### Net spin moment per atom and formation energy of crystals that contain nickel

The table below lists the net spin moment per atom and formation energy of 12 crystals that contain nickel, calculated with PBEsol in VASP. Whether all of these crystals can actually be made is not addressed by calculations of this kind. Several exist only on paper.

```
crystal	structure	net moment per atom (μB)	formation energy (eV/atom)
MnNiPtGe	F-43m	0.99	-0.228
FeNi	C2/m	1.57	0.006
NiCuAg	P3m1	0.05	0.169
Fe2Co2NiRu	I4mm	1.21	0.066
MnCoNi2	F-43m	1.43	0.098
Sr2NiSeO6	I4/m	0.20	-1.749
MnCo5NiPt	Immm	1.45	0.027
Co3Ni2IrRu2	Pmmm	0.69	0.120
Co2NiCuSn2	Immm	0.08	0.026
MnNi2Sb	P4_2/mmc	1.07	0.037
Co2Ni2Pd	R-3m	1.01	0.089
FeNi5Pt2	P4/mmm	0.83	-0.111
```

Knowledge of the net spin moment per atom of a crystal in this table gives little indication of its formation energy. The crystals NiCuAg and Sr2NiSeO6 mark the two ends of the range in formation energy, with 0.169 eV/atom and −1.749 eV/atom, respectively.